# Point defects in crystals that contain germanium compared by maximum shift of a host atom, defect formation energy and outward shift of the neighbours

We calculated the maximum shift of a host atom, defect formation energy and outward shift of the neighbours of 14 point defects in crystals that contain germanium with rev-vdW-DF2, running the calculations in Quantum ESPRESSO 7.5. The table gathers the results.

```
crystal,crystal structure,defect,max. shift of a host atom (Å),defect formation energy (eV),mean outward shift of neighbours (Å)
Ge4TeSe2S,Pm,"Te-on-Se antisite (site 2 of 2), cell of 32 atoms",0.1,0.45,0.143
Ge2Sb2Te5,P-3m1,"Sb-on-Ge antisite, cell of 36 atoms",0.1,0.44,0.082
GeSb2S4,R3m,"Sb vacancy (site 2 of 2), cell of 27 atoms",0.4,0.91,0.078
GeBiSbSe4,R3m,"Se-on-Sb antisite, cell of 28 atoms",0.2,1.36,0.064
GeBi2Sb2Te7,P-3m1,"Bi-on-Sb antisite, cell of 36 atoms",0.1,-0.25,0.046
GaGe2SbTe5,P3m1,"Ge-on-Ga antisite, cell of 36 atoms",0.1,0.22,0.038
GeBiSbTe4,R3m,"Te-on-Sb antisite, cell of 28 atoms",0.1,0.87,0.037
Ge2SnTe2Se,P3m1,"Ge vacancy (next to 3 Se and 3 Te), cell of 23 atoms",0.5,0.74,-0.008
Ge2SbAsTe5,P3m1,"Te vacancy (next to 3 As and 3 Ge), cell of 35 atoms",0.2,2.01,-0.027
Ge2Bi2Te5,P-3m1,"Te vacancy (next to 6 Ge), cell of 35 atoms",0.2,2.32,-0.060
GeSe,R3m,"Ge-on-Se antisite, cell of 32 atoms",0.1,1.33,-0.061
ScGe2SbTe5,P3m1,"Sb vacancy, cell of 35 atoms",0.2,1.15,-0.092
GeBiSb3Te7,P3m1,"Te vacancy (site 1 of 7), cell of 35 atoms",0.2,1.58,-0.147
Ge4SnTe4Se,R3m,"Te vacancy (site 1 of 4), cell of 29 atoms",0.5,2.53,-0.193
```

There is a tendency here, though not a strict law. A higher defect formation energy generally goes with a smaller outward shift of the neighbours. The trend breaks for the Se-on-Sb antisite in GeBiSbSe4 and the Ge vacancy in Ge2SnTe2Se: the Se-on-Sb antisite in GeBiSbSe4 has a higher defect formation energy (1.36 eV, against 0.74 eV for the Ge vacancy in Ge2SnTe2Se), but the outward shift of the neighbours of the Se-on-Sb antisite in GeBiSbSe4 is larger, at 0.064 Å against -0.008 Å. The same kind of deviation appears for the Te-on-Se antisite in Ge4TeSe2S and the Bi-on-Sb antisite in GeBi2Sb2Te7. Although the Te-on-Se antisite in Ge4TeSe2S has the higher defect formation energy of the two (0.45 eV versus -0.25 eV), its outward shift of the neighbours is larger: 0.143 Å for the Te-on-Se antisite in Ge4TeSe2S and 0.046 Å for the Bi-on-Sb antisite in GeBi2Sb2Te7.

We treat the defects as neutral, and their energies are given for atoms exchanged with the pure elements.